### Computed density of states near the Fermi level and work function of films that contain tin

The table lists density of states near the Fermi level and work function for 17 films that contain tin. I calculated every value with r2SCAN+rVV10, running VASP 6.6.1. All structures had been relaxed beforehand with PBEsol.

```
crystal	crystal structure	film	DOS within 0.2 eV of the Fermi level (states/eV per atom)	work function (eV)
Ni2CuSn(100)	Ama2	8.5 Å	0.630	4.813
Pt4Si2GeSn(001)	–	7 Å, Sn at the surface	0.334	4.781
Cu3Sn(100)	Pmmn	8.5 Å	0.300	4.747
NiAuSn(001)	–	12 Å, Sn at the surface	0.650	4.578
CoAg2Sn2(11-20)	P-6m2	8.8 Å	0.577	4.534
TaSnS2(11-20)	P6_3/mmc	4.9 Å	0.361	4.523
Ni6Cu2AuSn3(10-10)	P-3m1	3.6 Å	0.605	4.499
GeSn(100)	C2/m	16.1 Å	0.406	4.469
MnNi2Sn(110)	Heusler	4.2 Å	0.655	4.455
Al3Ga5Au5Sn2(110)	–	11 Å, Sn at the surface	0.340	4.441
CoSn2(101)	I4/mcm	8.2 Å	0.637	4.440
Ti3Sn(001)	Cmcm	4.7 Å	1.766	4.347
Si6SnC(11-20)	R3m	11.2 Å	0.230	4.269
Sr5Al12Sn8(100)	–	11 Å, Sn at the surface	0.422	3.938
Sr2SnSbP2(100)	–	9 Å, Sb at the surface	0.442	3.773
SrSnP(100)	–	9 Å, Sn at the surface	0.307	3.459
Sr2GaSnP2(100)	–	9 Å, Ga at the surface	0.243	3.143
```

The largest work function belongs to Ni2CuSn(100) (4.813 eV), while Sr2GaSnP2(100) has the smallest (3.143 eV). No clear link shows up between the work function and the density of states near the Fermi level in this set. Taking the 3 crystals that contain phosphorus, the mean work function is 3.458 eV, against 4.488 eV for the rest.